## Computed lattice parameter c and Young's modulus for a set of crystals of space group Cmc2_1 that contain tin

Calculated values (PBEsol, the unnamed code) of the lattice parameter c and Young's modulus for 6 crystals of space group Cmc2_1 that contain tin follow.

| crystal | c (Å) | Young's modulus (GPa) |
|---|---|---|
| Ag2SnTe3 | 7.4211 | 35 |
| Ag2SnTe2Se | 7.2177 | 34 |
| Ba2SnAs2 | 7.0439 | 48 |
| Ag2SnSeS2 | 6.8084 | 38 |
| Si2Ge3Sn | 6.6427 | 115 |
| Si2SnC3 | 5.2793 | 346 |

The tendency is clear but not strict: a larger lattice parameter c usually means a lower Young's modulus. Ag2SnTe3 and Ag2SnTe2Se do not fit. The lattice parameter c is larger for Ag2SnTe3 (7.4211 Å against 7.2177 Å), while the Young's modulus of Ag2SnTe3 is higher (35 GPa against 34 GPa). The mean Young's modulus is 36 GPa among the 3 crystals that contain silver and 170 GPa among the rest. Young's modulus ranges from 34 GPa for Ag2SnTe2Se to 346 GPa for Si2SnC3.